**Computed mean nearest-neighbour distance and density in crystals of 5 elements**

For 15 crystals of 5 elements I calculated the mean nearest-neighbour distance and density with SevenNet-l3i5+D3(BJ), using SevenNet 0.13.0, and the following table sets out the results. Unlike the other values, the mean atomic mass follows from the chemical formula and not from the calculations.

\begin{tabular}{lrrrr}
\hline
crystal & structure & mean nearest-neighbour distance (Å) & density (g/cm³) & mean atomic mass (u) \\
\hline
Cs2CdSeSO6 & R3m & 1.9814 & 4.771 & 53 \\
CaHfTiPbO6 & I-4 & 2.0952 & 7.542 & 57 \\
Cs2NaLaBr4Cl2 & I4/mmm & 3.0338 & 3.716 & 82 \\
KBe2BO3F2 & R32 & 1.5997 & 2.404 & 17 \\
ZrHfTiSnO8 & C222 & 2.0211 & 5.760 & 47 \\
BaNaCeSbO6 & F-43m & 2.2203 & 5.733 & 52 \\
MgZnAlGa3O8 & R3m & 1.9585 & 5.211 & 32 \\
BaSrLaRuO6 & R3 & 2.1504 & 6.056 & 56 \\
BaSrZrTiO6 & F-43m & 2.1712 & 5.621 & 46 \\
LaTaSiGeO8 & I-4m2 & 1.7900 & 6.189 & 46 \\
Mg2Zn6TeSeS6 & Cm & 2.3827 & 4.027 & 52 \\
Rb2KAsCl5F & I4mm & 2.6022 & 2.749 & 48 \\
CsLiTaNbO6 & R3m & 2.0200 & 6.180 & 51 \\
BaSrZrHfO6 & Pmmm & 2.2505 & 6.734 & 59 \\
HfSi2GeN4O2 & P1 & 1.7341 & 4.860 & 40 \\
\hline
\end{tabular}

If we sort the table by mean nearest-neighbour distance, KBe2BO3F2 comes at one end with 1.5997 Å and Cs2NaLaBr4Cl2 at the other with 3.0338 Å. As a rough rule, the larger the mean nearest-neighbour distance, the higher the mean atomic mass, with some exceptions. Not every pair fits. For Rb2KAsCl5F and CaHfTiPbO6 the mean nearest-neighbour distance is 2.6022 Å and 2.0952 Å, the mean atomic mass 48 u and 57 u, so Rb2KAsCl5F has the lower mean atomic mass in spite of its larger mean nearest-neighbour distance. Here is another case that does not fit. Compared with Cs2CdSeSO6, BaSrZrTiO6 has the larger mean nearest-neighbour distance, 2.1712 Å against 1.9814 Å, and still its mean atomic mass is lower: 46 u as opposed to 53 u.